## Sheets that contain molybdenum: electron affinity, band gap and ionisation energy

The table holds 13 sheets that contain molybdenum with their electron affinity, band gap and ionisation energy, all calculated with HSE06@PBE using GPAW 26.7.0. The crystal structures had been relaxed with rev-vdW-DF2 before these calculations.

```
crystal                       form  electron affinity (eV)  band gap (eV)  ionisation energy (eV)
WMoTe3Se                  2 layers                    3.30          1.378                    4.68
WMoSe4                single layer                    3.32          2.009                    5.33
MoTe2      turned 180°, Te over Te                    3.46          1.510                    4.97
WMoTe2Se2                 2 layers                    3.46          1.517                    4.97
MoSe2      turned 180°, Se over Mo                    3.61          1.692                    5.30
MoS2                      2 layers                    3.84          1.864                    5.70
MoSiH4N2              single layer                    3.94          3.066                    7.00
MoCl3                     2 layers                    4.27          1.654                    5.92
CdMoTeO6                  2 layers                    4.45          4.498                    8.94
MoSnO5                single layer                    5.23          4.277                    9.51
MoBr2O2               single layer                    5.29          2.327                    7.62
WMoBr4O4                  2 layers                    5.39          2.168                    7.56
MoO3                      2 layers                    6.30          3.257                    9.56
```

I get the smallest band gap for WMoTe3Se (1.378 eV) and the largest band gap for CdMoTeO6 (4.498 eV). Crystals with a higher ionisation energy mostly have a larger band gap as well, though not in every case. One exception is MoCl3: its ionisation energy is higher than that of WMoSe4 (5.92 eV against 5.33 eV), yet its band gap is smaller (1.654 eV against 2.009 eV). Taking only the 5 crystals that contain oxygen, I get a mean band gap of 3.305 eV. The others give 1.836 eV.